Below are the Poisson's ratio and maximum zone-centre phonon frequency without LO shift of 16 crystals that contain zinc. None of these numbers are measured. They come from rigid-ion Morse calculations done in LAMMPS.

| crystal | Poisson's ratio | max. phonon at Γ, no LO shift (cm⁻¹) |
|---|---|---|
| CaZnO2 (R3m) | 0.303 | 633 |
| Ca3ZnO4 (R-3m) | 0.316 | 635 |
| CaZn3O4 (P-43m) | 0.425 | 646 |
| MgZnO2 (P4/mmm) | 0.251 | 661 |
| Mg4ZnO5 (C2/m) | 0.251 | 665 |
| Mg3Zn2O5 (C2/m) | 0.251 | 665 |
| MgZn4O5 (C2/m) | 0.251 | 669 |
| Zn2Ni3O5 (R-3m) | 0.251 | 715 |
| MgZnSiSnO6 (R3) | 0.305 | 831 |
| MgZnSn4O10 (Amm2) | 0.294 | 834 |
| Zn2SiSnO6 (P2_1/c) | 0.285 | 860 |
| MgZnAl4O8 (Cm) | 0.416 | 865 |
| MgZnSiO4 (I2_12_12_1) | 0.366 | 901 |
| Zn2SiO4 (Pbam) | 0.301 | 902 |
| Zn4SiSnO8 (F-43m) | 0.349 | 918 |
| CaZr2ZnO6 (P4/mmm) | 0.278 | 926 |

The Poisson's ratio is almost identical for CaZnO2 (0.303) and Zn2SiO4 (0.301), while the maximum zone-centre phonon frequency without LO shift is quite different: 633 cm⁻¹ against 902 cm⁻¹. In this table there is no clear relation between the Poisson's ratio and the maximum zone-centre phonon frequency without LO shift.